### Work function and surface energy of films with (0001) faces

The table lists the work function and surface energy of 6 films with (0001) faces, calculated with PBE in SIESTA.

```
crystal	crystal structure	film	work function (eV)	surface energy (J/m²)
Zr3Hf(0001)	P6_3/mmc	5.1 Å	3.593	1.683
MgCd3(0001)	P6_3/mmc	7.6 Å	3.665	0.553
TaSi2(0001)	P6_222	11.0 Å	4.072	2.446
Fe3Co2(0001)	R-3m	4.1 Å	3.990	2.865
Re(0001)	P6_3/mmc	15.7 Å	4.845	2.943
Zr3N2(0001)	R-3c	7.8 Å	3.989	2.449
```

Surface energy and work function mostly change together, with higher surface energies going along with larger work functions. Compare Zr3Hf(0001) and MgCd3(0001). With 1.683 J/m², the surface energy of Zr3Hf(0001) is higher than the 0.553 J/m² of MgCd3(0001), yet its work function, 3.593 eV, is smaller than 3.665 eV. Re(0001) has the highest surface energy in the table (2.943 J/m²), and MgCd3(0001) has the lowest surface energy (0.553 J/m²).